Calculated density and mean nearest-neighbour distance of crystals that contain thorium

Using VASP 6.6.1 at the r2SCAN level, we obtain the density and mean nearest-neighbour distance of 7 crystals that contain thorium, listed in the table.

```
crystal      structure  density (g/cm³)  mean nearest-neighbour distance (Å)
ThAs         rock salt             9.38                               3.0061
Th3Al2GaRh3       Amm2            10.18                               2.7856
ThMn2         P6_3/mmc             9.29                               2.8868
ThPb              R-3m            12.00                               3.4689
ThNa              Cmmm             6.32                               3.3714
ThGa              Pnma             9.75                               2.8759
ThWB4             Cmmm            11.17                               2.0614
```

For these crystals, knowing the density tells us little about the mean nearest-neighbour distance. ThPb has the largest mean nearest-neighbour distance in the table (3.4689 Å), and ThWB4 has the smallest mean nearest-neighbour distance (2.0614 Å).